### C-axis phonon-limited electron mobility at 300 K, isotopically pure lattice thermal conductivity at 300 K and bulk modulus of crystals with the wurtzite structure

This table holds c-axis phonon-limited electron mobility at 300 K, isotopically pure lattice thermal conductivity at 300 K and bulk modulus for 7 crystals with the wurtzite structure. The calculations used PBEsol as implemented in Quantum ESPRESSO. The mobility also draws on other calculations: HSE06 bands from VASP, and GGA electron–phonon couplings from Quantum ESPRESSO.

<table>
<tr><th>crystal</th><th>c-axis phonon-limited electron mobility at 300 K (cm²/(V s))</th><th>lattice thermal conductivity at 300 K, single isotopes (W/(m K))</th><th>bulk modulus (GPa)</th></tr>
<tr><td>MgSe</td><td>255.27</td><td>18.10</td><td>47.62</td></tr>
<tr><td>AlAs</td><td>267.93</td><td>61.17</td><td>72.30</td></tr>
<tr><td>AlP</td><td>124.04</td><td>78.15</td><td>86.86</td></tr>
<tr><td>MgO</td><td>62.31</td><td>105.52</td><td>112.28</td></tr>
<tr><td>SiC</td><td>2153.97</td><td>552.54</td><td>221.20</td></tr>
<tr><td>BAs</td><td>178.45</td><td>1029.58</td><td>141.35</td></tr>
<tr><td>BN</td><td>2895.77</td><td>1287.53</td><td>385.44</td></tr>
</table>

The highest bulk modulus is found for BN (385.44 GPa), the lowest bulk modulus for MgSe (47.62 GPa). Crystals with a higher isotopically pure lattice thermal conductivity at 300 K mostly have a higher bulk modulus as well. Compare BAs and SiC. BAs has a higher isotopically pure lattice thermal conductivity at 300 K (1029.58 W/(m K), against 552.54 W/(m K) for SiC), but a lower bulk modulus (141.35 GPa, against 221.20 GPa).